The table collects the calculated Fermi velocity and density of states near the Fermi level of 8 crystals of space group R-3m, obtained with PBEsol as implemented in VASP 6.6.1.

| crystal | mean Fermi velocity (×10⁵ m/s) | DOS within 0.2 eV of the Fermi level (states/eV per atom) |
|---|---|---|
| LaSm | 1.08 | 4.55 |
| Ba2N | 2.79 | 0.67 |
| ZnCoO2 | 1.38 | 0.66 |
| AlW3 | 4.67 | 0.65 |
| InAuN2 | 5.10 | 0.57 |
| TaCrN2 | 5.36 | 0.48 |
| TaWC2 | 7.54 | 0.37 |
| P | 6.57 | 0.21 |

Crystals with a higher density of states near the Fermi level tend to have a lower Fermi velocity. One deviation is seen for Ba2N compared with ZnCoO2: the density of states near the Fermi level is higher for Ba2N (0.67 states/eV per atom) than for ZnCoO2 (0.66 states/eV per atom), whereas the Fermi velocity of Ba2N (2.79 ×10⁵ m/s) is higher than that of ZnCoO2 (1.38 ×10⁵ m/s). Nearly matching densities of states near the Fermi level (0.66 states/eV per atom and 0.65 states/eV per atom) are found for ZnCoO2 and AlW3, yet their Fermi velocities of 1.38 ×10⁵ m/s and 4.67 ×10⁵ m/s are clearly distinct. Values of the density of states near the Fermi level range from 0.21 states/eV per atom for P to 4.55 states/eV per atom for LaSm.